Calculated values of elastic constant C44, elastic constant C13, density and elastic constant C12 for 7 crystals of two elements follow. Method: PBE+D3(BJ). Program: GPAW 26.7.0.

```
crystal,structure,C44 (GPa),C13 (GPa),density (g/cm³),C12 (GPa)
GaTe,P6_3/mmc,11,10.2,5.476,19.78
HfTe2,CdI2 type,23,14.3,8.445,13.87
Bi2Te3,R-3m,36,27.4,7.956,18.25
BiTe,P-3m1,39,29.3,8.343,18.72
CuBr,wurtzite,8,41.1,5.303,44.92
CdS,wurtzite,14,44.5,4.808,51.82
CuH,wurtzite,36,102.8,6.927,105.45
```

- Of all entries, HfTe2 shows the highest density (8.445 g/cm³) and CdS the lowest density (4.808 g/cm³).
- A higher elastic constant C12 mostly goes with a lower density in this table.
- CuH has a higher elastic constant C12 than CuBr (105.45 GPa against 44.92 GPa). Its density is nevertheless higher: 6.927 g/cm³ against 5.303 g/cm³.
- The 4 crystals that contain tellurium have a mean density of 7.555 g/cm³, the others one of 5.679 g/cm³.